Listed below are the lattice parameter a, elastic constant C44 and minimum optical phonon frequency of 11 crystals with the half-Heusler structure. All values were calculated with PET-OMat-S in UPET 0.3.1.

| crystal | a (Å) | C44 (GPa) | min. optical phonon at Γ (cm⁻¹) |
|---|---|---|---|
| MgCuN | 5.145 | 0 | 100.5 |
| ZnCuP | 5.674 | 50 | 107.7 |
| GaCuSi | 5.793 | 17 | 111.8 |
| RuWSi | 5.827 | 94 | 212.0 |
| FeNiSb | 5.868 | 30 | 155.9 |
| VWSi | 5.920 | 1 | 171.2 |
| TiPdGe | 5.959 | 76 | 202.6 |
| NbGaPt | 6.078 | 74 | 181.8 |
| ScNiSb | 6.103 | 67 | 195.8 |
| CeCuBi | 6.777 | 19 | 112.7 |
| LaPtBi | 6.969 | 29 | 81.7 |

In this set, the elastic constant C44 does not follow the lattice parameter a in any clear way. GaCuSi and RuWSi have nearly the same lattice parameter a (5.793 Å and 5.827 Å) but clearly different values of elastic constant C44 (17 GPa and 94 GPa).